This table collects our MACE-MPA-0 results for the Young's modulus and bulk modulus of 9 crystals that contain carbon. We run all calculations in MACE.

```
crystal,structure,Young's modulus (GPa),bulk modulus (GPa)
MnCoSeC,Pmn2_1,97,90.89
Sn3CO8,C2,110,98.45
Ge3Pb2C5,C2,192,181.36
MgTi6AlC2,P4/mmm,194,132.24
TiNb2CN2,P-3m1,355,296.56
TaVMoC3,P3m1,421,336.68
ZrTa3C4,P2_1/m,541,355.10
Hf3Ta5C8,R-3m,562,349.32
HfTa3C4,Pm-3m,566,354.22
```

- Sorting the rows by Young's modulus shows that the bulk modulus mostly grows along with it, so a higher Young's modulus tends to mean a higher bulk modulus.
- MgTi6AlC2 and Ge3Pb2C5 go against this tendency. The Young's modulus of MgTi6AlC2 is higher (194 GPa against 192 GPa), yet its bulk modulus is lower (132.24 GPa against 181.36 GPa).
- The 4 crystals that contain tantalum have a mean Young's modulus of 522 GPa, the others one of 190 GPa.
- The Young's modulus ranges from 97 GPa for MnCoSeC to 566 GPa for HfTa3C4.